Here are 7 gold-doped crystals, each with its distance to the site's neighbours and change in volume per atom as calculated using PET-MAD-S 1.6 in UPET 0.3.1.

```
crystal    crystal structure                      defect  mean distance to neighbours (Å)  change in volume (%)
MgZn2               P6_3/mmc  Au-doped, cell of 36 atoms                           3.0380                 -0.43
MgAl7                   R-3m  Au-doped, cell of 32 atoms                           2.8800                 -1.70
Cd2TeSe                  R3m  Au-doped, cell of 28 atoms                           2.6829                 -1.03
Cu3Pt             Cu3Au type  Au-doped, cell of 32 atoms                           2.6268                  0.44
Cd3HgSe4                P3m1  Au-doped, cell of 32 atoms                           2.6019                 -0.63
Mg3CuO4                Pm-3m  Au-doped, cell of 32 atoms                           2.2771                  3.54
Ba2CuHgO4             P4/mmm  Au-doped, cell of 32 atoms                           2.0323                  3.02
```

On the whole, crystals with a larger distance to the site's neighbours have a smaller change in volume per atom, though the rule is not strict. One pair that breaks the pattern is Au-doped MgZn2 and Au-doped Cd2TeSe. Although Au-doped MgZn2 has a larger distance to the site's neighbours (3.0380 Å, compared with 2.6829 Å for Au-doped Cd2TeSe), its change in volume per atom is larger (-0.43 %, compared with -1.03 %).